### Formation energy, mean nearest-neighbour distance and density for crystals of space group Fmm2 that contain silver

Here are formation energy, mean nearest-neighbour distance and density for 10 crystals of space group Fmm2 that contain silver. The calculations used PET-OMat-S and were carried out in UPET 0.3.1. Mean atomic masses were not calculated by the method. They are taken from the formula.

| crystal | formation energy (eV/atom) | mean nearest-neighbour distance (Å) | mean atomic mass (u) | density (g/cm³) |
|---|---|---|---|---|
| Al3Cu2Ag | -0.08 | 2.5363 | 52.65 | 5.7 |
| Al6Ag2AsP3Te4 | -0.43 | 2.5240 | 65.99 | 4.2 |
| Al6Ag2As3PTe4 | -0.41 | 2.5495 | 71.49 | 4.4 |
| Li2Ag2Sn2SbAs3 | -0.19 | 2.6809 | 81.36 | 5.4 |
| Li2Ag2Sn2Sb3As | -0.16 | 2.7157 | 90.72 | 5.5 |
| GaAgHg2Se2S2 | -0.32 | 2.4652 | 100.10 | 6.3 |
| Cs2Ag2IBr5 | -1.03 | 2.8752 | 100.80 | 4.6 |
| Ag12Sn3Sb | -0.02 | 2.9774 | 110.77 | 9.4 |
| Ag12SnSb3 | 0.01 | 2.9813 | 111.15 | 9.4 |
| Ag3W4 | 0.39 | 2.7356 | 151.28 | 15.0 |

The mean nearest-neighbour distance ranges from 2.4652 Å for GaAgHg2Se2S2 to 2.9813 Å for Ag12SnSb3. Crystals with a larger mean nearest-neighbour distance mostly have a higher mean atomic mass as well.

Al6Ag2As3PTe4 and GaAgHg2Se2S2 run against this tendency. The mean nearest-neighbour distance of Al6Ag2As3PTe4 is larger, at 2.5495 Å against 2.4652 Å. Yet its mean atomic mass is lower, at 71.49 u against 100.10 u. Li2Ag2Sn2Sb3As and Ag3W4 share almost the same mean nearest-neighbour distance: 2.7157 Å against 2.7356 Å. Their mean atomic mass differs clearly: 90.72 u against 151.28 u.